### Films with (100) faces: density of states near the Fermi level and surface energy

For 11 films with (100) faces, the density of states near the Fermi level and surface energy were calculated with PBEsol, using the unnamed code. The values are given in the table below.

| crystal | crystal structure | film | DOS within 0.2 eV of the Fermi level (states/eV per atom) | surface energy (J/m²) |
|---|---|---|---|---|
| Ni4BiAs3(100) | Imm2 | 9.2 Å | 0.46 | 0.983 |
| Ni3Sn2(100) | Pnma | 3.5 Å | 0.77 | 1.497 |
| CoCu2(100) | C2/m | 6.1 Å | 1.12 | 2.205 |
| AgIrSi2(100) | Pmn2_1 | 7.1 Å | 0.27 | 1.093 |
| ZrHf4C5(100) | C2/m | 4.7 Å | 0.81 | 4.350 |
| Hf2Pd(100) | I4/mmm | 4.9 Å | 1.00 | 2.288 |
| CaCo2Si2(100) | I4/mmm | 11.5 Å | 0.59 | 2.027 |
| V8Au(100) | I4/mmm | 4.4 Å | 1.34 | 3.131 |
| TaW(100) | Cmmm | 11.2 Å | 1.09 | 3.796 |
| CuAuSn8(100) | C222 | 12.9 Å | 0.48 | 0.678 |
| Zr2N(100) | rutile | 10.7 Å | 0.90 | 2.619 |

The highest surface energy in the table is found for ZrHf4C5(100) (4.350 J/m²), the lowest for CuAuSn8(100) (0.678 J/m²). A higher surface energy tends to go with a higher density of states near the Fermi level in this table. ZrHf4C5(100) and CoCu2(100) run against this tendency. Although ZrHf4C5(100) has the higher surface energy (4.350 J/m², compared with 2.205 J/m² for CoCu2(100)), its density of states near the Fermi level of 0.81 states/eV per atom is lower than the 1.12 states/eV per atom of CoCu2(100).